### Calculated effective hole mass, lattice parameter a and maximum zone-centre phonon frequency without LO shift of crystals of space group P-4m2

Please find below the effective hole mass, lattice parameter a and maximum zone-centre phonon frequency without LO shift of 10 crystals of space group P-4m2, which I calculated with PBE in Quantum ESPRESSO 7.5.

```json
[
  {"crystal": "ZnCdSe2", "hole mass (mₑ)": 0.169, "a (Å)": 4.20, "max. phonon at Γ, no LO shift (cm⁻¹)": 186.21},
  {"crystal": "YNbO4", "hole mass (mₑ)": 1.465, "a (Å)": 3.59, "max. phonon at Γ, no LO shift (cm⁻¹)": 625.02},
  {"crystal": "GaAlSb2", "hole mass (mₑ)": 0.066, "a (Å)": 4.40, "max. phonon at Γ, no LO shift (cm⁻¹)": 313.96},
  {"crystal": "GaAlAs2", "hole mass (mₑ)": 0.137, "a (Å)": 4.06, "max. phonon at Γ, no LO shift (cm⁻¹)": 359.24},
  {"crystal": "CdZnS2", "hole mass (mₑ)": 0.324, "a (Å)": 4.00, "max. phonon at Γ, no LO shift (cm⁻¹)": 291.38},
  {"crystal": "YGaN2", "hole mass (mₑ)": 1.480, "a (Å)": 3.50, "max. phonon at Γ, no LO shift (cm⁻¹)": 584.72},
  {"crystal": "Cd2TeSe", "hole mass (mₑ)": 0.119, "a (Å)": 4.54, "max. phonon at Γ, no LO shift (cm⁻¹)": 154.11},
  {"crystal": "ScTaO4", "hole mass (mₑ)": 1.328, "a (Å)": 3.51, "max. phonon at Γ, no LO shift (cm⁻¹)": 664.44},
  {"crystal": "MgZnO2", "hole mass (mₑ)": 0.814, "a (Å)": 3.28, "max. phonon at Γ, no LO shift (cm⁻¹)": 514.26},
  {"crystal": "RbScCdN2", "hole mass (mₑ)": 1.620, "a (Å)": 4.03, "max. phonon at Γ, no LO shift (cm⁻¹)": 497.00}
]
```

The largest effective hole mass belongs to RbScCdN2 (1.620 mₑ), and the smallest effective hole mass to GaAlSb2 (0.066 mₑ). The lattice parameter a and the effective hole mass tend to move in opposite directions: crystals with a larger lattice parameter a mostly show a smaller effective hole mass. For RbScCdN2 and MgZnO2 the tendency is reversed. The lattice parameter a is 4.03 Å for RbScCdN2 and 3.28 Å for MgZnO2, while the effective hole mass is 1.620 mₑ and 0.814 mₑ, so that the effective hole mass of RbScCdN2 is larger despite its larger lattice parameter a. Taking separately the 3 crystals that contain oxygen, I find a mean effective hole mass of 1.202 mₑ, compared with 0.559 mₑ for the other crystals.